## Computed density and lattice parameter a of selected crystals with the rock-salt structure

Listed here are 9 crystals with the rock-salt structure with their density and lattice parameter a. The values were calculated with revPBE+D4, using VASP. The column of mean atomic mass is fixed by the formula of each crystal and is not a computed result.

```
crystal  mean atomic mass (u)  density (g/cm³)  a (Å)
CdSe                       96             7.04  5.653
CdS                        72             6.04  5.417
EuS                        92             6.34  5.776
HfC                        95            12.82  4.621
CdO                        64             7.99  4.743
WC                         98            15.86  4.345
HfB                        95            11.23  4.820
ZrB                        51             5.89  4.863
InAs                       95             6.95  5.661
```

Of the crystals listed, EuS has the largest lattice parameter a, at 5.776 Å, and WC the smallest, at 4.345 Å. The density and the lattice parameter a broadly move in opposite directions: where the former is higher, the latter is usually smaller. One exception is InAs: its density of 6.95 g/cm³ is higher than the 5.89 g/cm³ of ZrB, but its lattice parameter a, 5.661 Å, is larger than that of ZrB, 4.863 Å. In the series CdO 4.743 Å, CdS 5.417 Å, CdSe 5.653 Å, only one element changes, moving down a group, and the lattice parameter a rises at each step.